Below are 6 crystals of space group P6_3/mmc. Their density, volume per atom and density of states near the Fermi level come from r2SCAN-L calculations carried out in VASP 6.6.1. Only the mean atomic mass is taken from the formula. The other values are calculated.

\begin{tabular}{lrrrr}
\hline
crystal & density (g/cm³) & volume per atom (Å³) & mean atomic mass (u) & DOS within 0.2 eV of the Fermi level (states/eV per atom) \\
\hline
Hf2S & 11.151 & 19.3 & 130 & 0.4 \\
MoAs & 8.640 & 16.4 & 85 & 0.5 \\
Hf2AlN & 10.613 & 15.6 & 99 & 0.3 \\
MoP & 7.210 & 14.6 & 63 & 0.5 \\
Ti2SiN & 4.658 & 12.3 & 34 & 0.4 \\
MoN & 9.027 & 10.1 & 55 & 0.4 \\
\hline
\end{tabular}

Crystals with a larger volume per atom mostly have a higher mean atomic mass as well. The tendency does not hold for MoAs and Hf2AlN. Although MoAs has the larger volume per atom, 16.4 Å³ compared with 15.6 Å³, its mean atomic mass of 85 u is lower than the 99 u of Hf2AlN. Along MoN 10.1 Å³, MoP 14.6 Å³, MoAs 16.4 Å³, where one element is replaced by the next in its group, the volume per atom grows step by step.